# Computed mean nearest-neighbour distance, band gap and Poisson's ratio for selected crystals that contain sodium

The table below listed the mean nearest-neighbour distance, band gap and Poisson's ratio of 7 crystals that contain sodium, all calculated with PBE in GPAW.

| crystal | mean nearest-neighbour distance (Å) | band gap (eV) | Poisson's ratio |
|---|---|---|---|
| Na2PtC2 (P-3m1) | 1.977 | 0.345 | 0.30 |
| Na4BrF3 (Pm-3m) | 2.606 | 4.979 | 0.24 |
| NaGe2 (CdI2 type) | 2.727 | 0.000 | 0.29 |
| K3NaH4 (Pm-3m) | 2.750 | 2.232 | 0.20 |
| Na2BrF (P4/mmm) | 2.755 | 4.483 | 0.25 |
| NaSnSb (P6_3mc) | 3.050 | 0.000 | 0.27 |
| KNa (CsCl type) | 4.110 | 0.000 | 0.32 |

At one end of the range stood KNa, with a Poisson's ratio of 0.32, the highest Poisson's ratio in the table. At the other end stood K3NaH4, with 0.20. Crystals with a larger band gap mostly had a lower Poisson's ratio, though the tendency was not strict. This did not hold for Na2PtC2 and NaSnSb. Although the band gap was larger for Na2PtC2 (0.345 eV) than for NaSnSb (0.000 eV), the Poisson's ratio of Na2PtC2 (0.30) was higher than that of NaSnSb (0.27).